### Results for crystals with the cubic Laves structure: lattice parameter a, shear modulus, maximum zone-centre phonon frequency without LO shift and elastic constant C44

In this round I calculated lattice parameter a, shear modulus, maximum zone-centre phonon frequency without LO shift and elastic constant C44 for 15 crystals with the cubic Laves structure using UPET with PET-OMat-S, and I list the values here.

| crystal | a (Å) | shear modulus (GPa) | max. phonon at Γ, no LO shift (cm⁻¹) | C44 (GPa) |
|---|---|---|---|---|
| NaBi2 | 9.405 | 5 | 82.06 | 11.02 |
| Au2Pb | 8.111 | 7 | 167.84 | 12.09 |
| BaAl2 | 8.540 | 38 | 205.25 | 38.78 |
| ZrCd2 | 8.042 | 40 | 236.88 | 38.95 |
| SrLi2 | 9.184 | 2 | 246.61 | 4.57 |
| HfV2 | 7.310 | 2 | 255.34 | 2.77 |
| HfZn2 | 7.347 | 65 | 275.21 | 68.65 |
| ZrNb2 | 7.878 | 20 | 282.83 | 23.58 |
| NaNi2 | 6.964 | 50 | 292.68 | 53.20 |
| CaAl2 | 8.017 | 47 | 342.30 | 52.38 |
| HfNi2 | 6.903 | 70 | 345.88 | 80.99 |
| TaNb2 | 7.683 | 36 | 356.80 | 42.02 |
| ScAl2 | 7.588 | 72 | 460.86 | 70.21 |
| ZrAl2 | 7.524 | 84 | 473.32 | 80.23 |
| HfAl2 | 7.465 | 84 | 493.23 | 77.90 |

The maximum zone-centre phonon frequency without LO shift ranges from 82.06 cm⁻¹ for NaBi2 to 493.23 cm⁻¹ for HfAl2. I see a general tendency for a higher maximum zone-centre phonon frequency without LO shift to go with a higher elastic constant C44. The trend fails for HfV2 and Au2Pb. HfV2 leads in maximum zone-centre phonon frequency without LO shift, 255.34 cm⁻¹ to 167.84 cm⁻¹, and yet its elastic constant C44 of 2.77 GPa is lower than the 12.09 GPa of Au2Pb. Among the crystals that contain aluminium, 5 in all, the maximum zone-centre phonon frequency without LO shift averages 394.99 cm⁻¹, against 254.21 cm⁻¹ for the others.